## Results for crystals that contain magnesium: band gaps

Calculations with rSCAN in GPAW 26.7.0 have given us the band gaps of 16 crystals that contain magnesium, which are set out in the table below. Structural relaxation had already been carried out with r2SCAN before these values were calculated. The column for mean atomic mass is derived from the formulas alone and required no calculation.

```
crystal               mean atomic mass (u)  band gap (eV)
LiMg2Pd (Heusler)                    40.49          0.000
MgAu2GeSe4 (I-42m)                  100.84          0.000
LaMg3 (Fm-3m)                        52.96          0.000
Mg2Pd (antifluorite)                 51.68          0.000
Mg2Si (antifluorite)                 25.56          0.422
MgCu2GeSe4 (I-42m)                   67.49          0.442
MgIn4CdSe8 (F-43m)                   87.70          1.017
CsMgSb (P4/nmm)                      92.99          1.151
Mg3P2 (Pn-3m)                        26.97          1.385
Mg2GaCuSe4 (I-42m)                   62.22          1.415
Mg2Cd2Te2SeS (Pmm2)                  79.96          1.573
Mg2ZnCd3Te6 (C222)                  101.40          1.757
Mg2C3 (Pnnm)                         16.93          1.989
Mg2ZnCdS4 (Cm)                       44.33          2.611
Mg2TeSe (I-42d)                      63.80          2.964
Mg3WO6 (R-3)                         35.27          3.695
```

For the rest of the table the mean band gap is 1.087 eV, whereas for the 3 crystals that contain tellurium it is 2.098 eV. The band gap and the mean atomic mass do not appear to be connected in any clear way for these crystals.